Computed values of densities of states near the Fermi level, crystals that contain tantalum

Listed below are the densities of states near the Fermi level of 11 crystals that contain tantalum, as calculated with PW91 in Quantum ESPRESSO. The structures used here come from an earlier relaxation with PBEsol. Unlike the other columns, the mean atomic mass is simply worked out from the formula.

```
crystal      structure  DOS within 0.2 eV of the Fermi level (states/eV per atom)  mean atomic mass (u)
TaAs       zinc blende                                                      1.133                   128
TaAs         rock salt                                                      0.768                   128
TaVN2           P4/mmm                                                      0.736                    65
TaAl2           I4/mmm                                                      0.638                    78
Ti2TaVSi4         Pmm2                                                      0.583                    55
Ta2Al3            P4/m                                                      0.446                    89
TaAs         NiAs type                                                      0.300                   128
TiTa2Si6          C222                                                      0.236                    64
TaSiC2            P3m1                                                      0.209                    58
TaNbAsP           Imm2                                                      0.143                    95
TaN              P-62m                                                      0.094                    97
```

The density of states near the Fermi level is highest for TaAs (zinc blende) (1.133 states/eV per atom) and lowest for TaN (0.094 states/eV per atom). There is no clear connection between the mean atomic mass and the density of states near the Fermi level of these crystals.